This table gives 15 crystals that contain oxygen with their minimum direct gap and density, calculated in VASP 6.6.1 with HSE06.

\begin{tabular}{lrr}
\hline
crystal & minimum direct gap (eV) & density (g/cm³) \\
\hline
Zn2PbO4 (Cmmm) & 1.6 & 7.575 \\
Cs2Pb2O3 (R-3m) & 2.1 & 6.218 \\
LuMgNO (P4/mmm) & 2.1 & 7.945 \\
Sr2VAlO6 (Fm-3m) & 2.7 & 5.330 \\
Sr2CuAuO4 (C2/m) & 2.9 & 6.838 \\
InGaZnO4 (R3m) & 3.0 & 6.356 \\
Ba2TiPbO6 (Fm-3m) & 3.1 & 7.441 \\
SrNbNO2 (P4mm) & 3.5 & 5.372 \\
LaCuO2 (P6\_3/mmc) & 4.0 & 5.383 \\
MgNbVO6 (Cm) & 4.2 & 4.168 \\
LiNbO3 (R3c) & 5.2 & 4.673 \\
GeO2 (P4\_12\_12) & 5.5 & 3.708 \\
GeO2 (P3\_121) & 5.6 & 4.115 \\
La2MgHfO6 (R-3) & 6.5 & 7.391 \\
MgO2 (Pa-3) & 6.6 & 3.316 \\
\hline
\end{tabular}

Density tends to be lower where minimum direct gap is larger. One exception: the minimum direct gap of La2MgHfO6 is larger than that of Sr2VAlO6, 6.5 eV against 2.7 eV, yet its density, 7.391 g/cm³, is higher than 5.330 g/cm³. Density spans from 3.316 g/cm³ for MgO2 to 7.945 g/cm³ for LuMgNO.